For 11 point defects in crystals that contain cobalt I ran r2SCAN calculations in the unnamed code. The table shows the resulting maximum atomic spin moment and density of states near the Fermi level. All geometries had been relaxed with PBEsol before I ran these calculations.

\begin{tabular}{lrrrr}
\hline
crystal & crystal structure & defect & max. spin moment of an atom (μB) & DOS within 0.4 eV of the Fermi level (states/eV per atom) \\
\hline
FeCo3 & P4/mmm & Co-on-Fe antisite, cell of 32 atoms & 2.841 & 0.73 \\
Co7Cu3 & Amm2 & 7.14\% Ni & 1.930 & 0.73 \\
Fe2Co3Cu3 & P4mm & Fe vacancy (next to 4 Co and 8 Cu), cell of 31 atoms & 2.980 & 0.68 \\
Fe2Co3Ni3 & Fmmm & 16.7\% Al & 2.916 & 0.67 \\
CoCuPt2 & Pmmm & Pt vacancy, cell of 31 atoms & 2.255 & 0.63 \\
Fe4Co3Pd & Im-3m & Co vacancy, cell of 31 atoms & 3.152 & 0.62 \\
ThCo2Si2 & I4/mmm & As-doped, cell of 25 atoms & 0.852 & 0.57 \\
Fe2CoNi5 & Pmmm & Cr-doped, cell of 32 atoms & 3.118 & 0.54 \\
Mn2GaCo4Si & R-3m & Mn-on-Si antisite, cell of 32 atoms & 3.041 & 0.46 \\
Al4CoNiPt2 & Amm2 & Co-on-Al antisite (site 1 of 2), +1.5\% biaxial strain in the (001) plane, cell of 32 atoms & 1.820 & 0.39 \\
MnCoSb6 & C2/m & Mn vacancy, cell of 31 atoms & 2.905 & 0.35 \\
\hline
\end{tabular}

Averaged over the 3 crystals that contain copper, the density of states near the Fermi level is 0.68 states/eV per atom. For the rest it is 0.54 states/eV per atom. I can't see any clear relation between the density of states near the Fermi level and the maximum atomic spin moment in this table.